**Table of elastic constant C11 and transverse speed of sound, crystals of space group Fm-3m**

Calculated values of elastic constant C11 and transverse speed of sound follow for 13 crystals of space group Fm-3m. Method: PBE. Program: SIESTA 5.4.2. The calculations do not give the mean atomic mass. The formula fixes it.

| crystal | mean atomic mass (u) | C11 (GPa) | transverse speed of sound (km/s) |
|---|---|---|---|
| NbW3 | 161.11 | 463.78 | 2.7 |
| Cs2PtI6 | 135.81 | 19.43 | 1.1 |
| Cs2TeI6 | 128.31 | 19.49 | 1.2 |
| Cs2InSbBr6 | 98.18 | 46.44 | 1.3 |
| Cs2PtCl6 | 74.84 | 26.40 | 1.5 |
| BaSrHf2O6 | 67.79 | 323.26 | 3.6 |
| BaCa3 | 64.39 | 21.68 | 1.9 |
| ZrTaCl6 | 60.61 | 140.69 | 2.8 |
| SrTi2SnO6 | 39.81 | 304.48 | 4.3 |
| Rb2MnF6 | 37.76 | 27.62 | 1.5 |
| NaSbF6 | 32.34 | 62.59 | 1.7 |
| NaAsF6 | 26.49 | 59.31 | 1.7 |
| NaPF6 | 20.99 | 71.42 | 2.5 |

The trend is positive. Crystals whose transverse speed of sound is higher usually show a higher elastic constant C11. BaCa3 and Cs2InSbBr6 do not fit. With 1.9 km/s against 1.3 km/s, BaCa3 has the higher transverse speed of sound. Its elastic constant C11, 21.68 GPa, is nonetheless lower than that of Cs2InSbBr6, 46.44 GPa.